# Computed formation energy, bulk modulus, Young's modulus and density for crystals of space group Aem2

We calculated the formation energy, bulk modulus, Young's modulus and density of 6 crystals of space group Aem2 with PET-OMat-S+D3(BJ), using UPET 0.3.1, and collected the results in the table below.

<table>
<tr><th>crystal</th><th>formation energy (eV/atom)</th><th>bulk modulus (GPa)</th><th>Young's modulus (GPa)</th><th>density (g/cm³)</th></tr>
<tr><td>Mg2SiSnN4</td><td>−0.8601</td><td>143</td><td>193.1</td><td>4.262</td></tr>
<tr><td>In4SbAs2P</td><td>−0.1196</td><td>51</td><td>63.1</td><td>5.395</td></tr>
<tr><td>CdCu2SiTe4</td><td>−0.0776</td><td>54</td><td>53.7</td><td>5.893</td></tr>
<tr><td>GaIn3Sb3As</td><td>−0.0693</td><td>46</td><td>56.8</td><td>5.592</td></tr>
<tr><td>Cd2GeSnP4</td><td>−0.0475</td><td>64</td><td>80.2</td><td>4.711</td></tr>
<tr><td>Cu2HgSiTe4</td><td>−0.0207</td><td>54</td><td>50.9</td><td>6.544</td></tr>
</table>

The order by density is the order by Young's modulus turned around, with no exceptions. The range of density runs from 4.262 g/cm³ for Mg2SiSnN4 up to 6.544 g/cm³ for Cu2HgSiTe4.